# Table of crystals of space group C2/m with density, mean nearest-neighbour distance and formation energy

Here are 10 crystals of space group C2/m with their density, mean nearest-neighbour distance and formation energy. These values come from SevenNet-0 calculations run in SevenNet.

```
crystal     density (g/cm³)  mean nearest-neighbour distance (Å)  formation energy (eV/atom)
SrYbMg4Bi4              6.2                               3.0358                     -0.5499
Pb2TeS                  7.6                               3.0294                     -0.4671
ZrTa2Ga9                9.0                               2.7027                     -0.2843
Ti7C2N5                 5.2                               2.1216                     -1.5774
Li2Ag3F6                5.3                               2.0161                     -1.6719
Li5NbO5                 3.1                               1.9977                     -2.2522
Li2AlGaO4               4.1                               1.9964                     -2.3723
Ga2O3                   5.7                               1.8865                     -1.8853
InAsOF5                 4.2                               1.8840                     -1.9753
GeSnO4                  3.3                               1.7993                     -1.4607
```

On the whole, formation energy and density rise together here. Where the formation energy is higher, the density is usually higher as well. For GeSnO4 and Ga2O3, the formation energy is -1.4607 eV/atom and -1.8853 eV/atom, and the density is 3.3 g/cm³ and 5.7 g/cm³. Here the crystal with the higher formation energy has the lower density, against the tendency. Whether every one of these crystals can be made is a separate question that these calculations do not answer. Some exist only on paper.